### Net spin moment per atom and volume per atom computed for crystals that contain iodine

The table below lists the net spin moment per atom and volume per atom of 11 crystals that contain iodine, calculated with LDA in CP2K.

| crystal | structure | net moment per atom (μB) | volume per atom (Å³) |
|---|---|---|---|
| CrCuIN | R3m | 0.80 | 16.7 |
| CoNiSbI | P3m1 | 0.59 | 21.3 |
| MgCuPI | R3m | 0.00 | 21.9 |
| Cr2SeI2O | Pmm2 | 1.00 | 22.5 |
| Cr4S3I4O | Pmm2 | 1.00 | 22.9 |
| Mn2BiSbSe4I2 | Cm | 1.00 | 25.6 |
| MnBiSe2I | C2/m | 1.00 | 25.9 |
| NiI2 | R-3m | 0.63 | 27.4 |
| VI2 | CdI2 type | 1.00 | 29.9 |
| MnI2 | CdI2 type | 1.67 | 31.1 |
| MnI2 | P4/mmm | 1.62 | 41.4 |

Among the crystals considered, MnI2 (P4/mmm) has the largest volume per atom (41.4 Å³) and CrCuIN the smallest (16.7 Å³). There is a tendency for the volume per atom to increase along with the net spin moment per atom: crystals with a larger net spin moment per atom mostly have a larger volume per atom. Not all crystals follow this pattern. The net spin moment per atom is larger for Cr2SeI2O (1.00 μB) than for NiI2 (0.63 μB), whereas the volume per atom of Cr2SeI2O (22.5 Å³) is smaller than that of NiI2 (27.4 Å³). CrCuIN and MgCuPI likewise do not follow the tendency. With 0.80 μB, the net spin moment per atom of CrCuIN is larger than the 0.00 μB of MgCuPI, but its volume per atom (16.7 Å³) is smaller than that of MgCuPI (21.9 Å³). Separating the 4 crystals that contain manganese from the others gives mean values of the volume per atom of 31.0 Å³ and 23.2 Å³, respectively.